## Computed formation energy and volume per atom for a set of crystals that contain indium

Listed here are 18 crystals that contain indium together with their formation energy and volume per atom, as calculated in UPET at the PET-MAD-S 1.6 level.

| crystal | structure | formation energy (eV/atom) | volume per atom (Å³) |
|---|---|---|---|
| Sc2GaInSe6 | P-3m1 | -1.0316 | 26.036 |
| YIn2N3 | Cmcm | -0.6476 | 15.536 |
| In2CdSe4 | I-4m2 | -0.5606 | 25.200 |
| In2Ag2TeS3 | C2 | -0.5224 | 26.591 |
| In2CdTe4 | P1 | -0.5144 | 36.073 |
| Ga3InN4 | P-4m2 | -0.4979 | 12.341 |
| InPb4Te5 | I4/mmm | -0.4938 | 34.367 |
| Ta2InC | P6_3/mmc | -0.4695 | 15.546 |
| Ga3InP4 | P-4m2 | -0.4667 | 21.520 |
| AlIn3AsP3 | P3m1 | -0.4267 | 24.999 |
| GaInTe2 | R-3m | -0.3158 | 27.729 |
| La3In | Fm-3m | -0.2792 | 31.847 |
| In2SbP | R3m | -0.2447 | 30.111 |
| Ga3InAsN3 | P3m1 | -0.2371 | 14.860 |
| Na2In3Sn2Pb | Pmmm | -0.1414 | 26.149 |
| InAu2 | P6_3/mmc | -0.0852 | 19.087 |
| InB3P2N2 | Amm2 | 0.0469 | 12.246 |
| InPS2 | P-6m2 | 0.1552 | 20.360 |

Of the crystals listed, InPS2 has the highest formation energy (0.1552 eV/atom) and Sc2GaInSe6 the lowest (-1.0316 eV/atom). The volume per atom and the formation energy do not appear to be related in any consistent way here.

With nearly identical volume per atom (12.341 Å³ for Ga3InN4, 12.246 Å³ for InB3P2N2), the two crystals still show a clear difference in formation energy: -0.4979 eV/atom and 0.0469 eV/atom respectively. Crystals that contain phosphorus, of which there are 5, have a mean formation energy of -0.1872 eV/atom. The rest average -0.4459 eV/atom.